### Table of elastic constant C12 and lattice parameter a for crystals with the cubic perovskite structure

The values below are elastic constant C12 and lattice parameter a of 6 crystals with the cubic perovskite structure, computed with CHGNet 0.3.0 as implemented in the chgnet package. The mean atomic mass is not a calculated result but follows from the formula.

<table>
<tr><th>crystal</th><th>C12 (GPa)</th><th>a (Å)</th><th>mean atomic mass (u)</th></tr>
<tr><td>SnPbO3</td><td>90.06</td><td>4.13</td><td>74.8</td></tr>
<tr><td>SrSnO3</td><td>97.88</td><td>4.11</td><td>50.9</td></tr>
<tr><td>BaTaO3</td><td>100.76</td><td>4.13</td><td>73.3</td></tr>
<tr><td>BaMoO3</td><td>108.54</td><td>4.16</td><td>56.3</td></tr>
<tr><td>CaSnO3</td><td>114.11</td><td>4.07</td><td>41.4</td></tr>
<tr><td>SrRuO3</td><td>121.34</td><td>3.98</td><td>47.3</td></tr>
</table>

The elastic constant C12 ranges from 90.06 GPa for SnPbO3 to 121.34 GPa for SrRuO3. As a tendency, elastic constant C12 and mean atomic mass move in opposite directions across these crystals.

Against this tendency, BaTaO3 combines a higher elastic constant C12 than SrSnO3 (100.76 GPa against 97.88 GPa) with a mean atomic mass that is higher (73.3 u against 50.9 u). The mean elastic constant C12 is 100.68 GPa among the 3 crystals that contain tin and 110.21 GPa among the others.